For 7 point defects in crystals that contain tin, we calculated the defect formation energy, gap between filled and empty levels and maximum shift of a host atom with rev-vdW-DF2, using VASP. The results are collected in the following table.

| crystal | crystal structure | defect | defect formation energy (eV) | gap between filled and empty levels (eV) | max. shift of a host atom (Å) |
|---|---|---|---|---|---|
| MoSnS4 | P-6m2 | Mo vacancy, +2.4% biaxial strain in the (0001) plane, cell of 23 atoms | 5.390 | 0.00 | 0.2 |
| MgSn3O4 | I4mm | O vacancy, cell of 31 atoms | 4.533 | 0.54 | 0.2 |
| Ge3SnS4 | Pm | S vacancy (site 2 of 4), cell of 31 atoms | 2.487 | 0.35 | 0.4 |
| PtSnS4 | P3m1 | Ar interstitial, cell of 25 atoms | 2.269 | 0.27 | 0.4 |
| MgSnTeS | R3m | Te vacancy, cell of 27 atoms | 1.526 | 0.29 | 0.4 |
| Ge3SnSe4 | Pm | Ge vacancy (site 1 of 3), cell of 31 atoms | 1.493 | 0.00 | 0.3 |
| PtSnSe2S2 | P3m1 | O interstitial, cell of 25 atoms | −0.953 | 0.39 | 0.2 |

In this table, the maximum shift of a host atom and the gap between filled and empty levels show no clear relation.